## Data brief: longitudinal speed of sound, elastic constant C11, mean nearest-neighbour distance and transverse speed of sound of crystals that contain scandium

Using UPET, PET-MAD-S 1.6 calculations were carried out for 9 crystals that contain scandium. The table holds their calculated longitudinal speed of sound, elastic constant C11, mean nearest-neighbour distance and transverse speed of sound.

| crystal | structure | longitudinal speed of sound (km/s) | C11 (GPa) | mean nearest-neighbour distance (Å) | transverse speed of sound (km/s) |
|---|---|---|---|---|---|
| Sc4AlN5 | R-3m | 9.973 | 436 | 2.1888 | 6.17 |
| Sc3GaN4 | I4/mmm | 8.933 | 366 | 2.1919 | 5.43 |
| ScAlN2 | P-4m2 | 8.771 | 297 | 1.9669 | 4.51 |
| Sc4InN5 | I4/m | 8.467 | 360 | 2.2152 | 5.19 |
| Y2Sc5GaN8 | P4/mmm | 8.460 | 344 | 2.2186 | 5.20 |
| ScN | zinc blende | 7.640 | 167 | 2.1078 | 3.72 |
| ScAlIn2N4 | I-42m | 6.729 | 207 | 2.0010 | 3.54 |
| Sc3AgN | Pm-3m | 6.474 | 204 | 2.3774 | 3.69 |
| Sc2CS | R3m | 6.138 | 118 | 2.2142 | 2.63 |

The transverse speed of sound mostly rose with the longitudinal speed of sound across the table. An exception appeared between ScAlN2 and Y2Sc5GaN8. The longitudinal speed of sound was 8.771 km/s for ScAlN2 and 8.460 km/s for Y2Sc5GaN8, but the transverse speed of sound was 4.51 km/s and 5.20 km/s, so the transverse speed of sound of ScAlN2 was lower. Sc4AlN5 had the highest longitudinal speed of sound, at 9.973 km/s, and Sc2CS the lowest, at 6.138 km/s.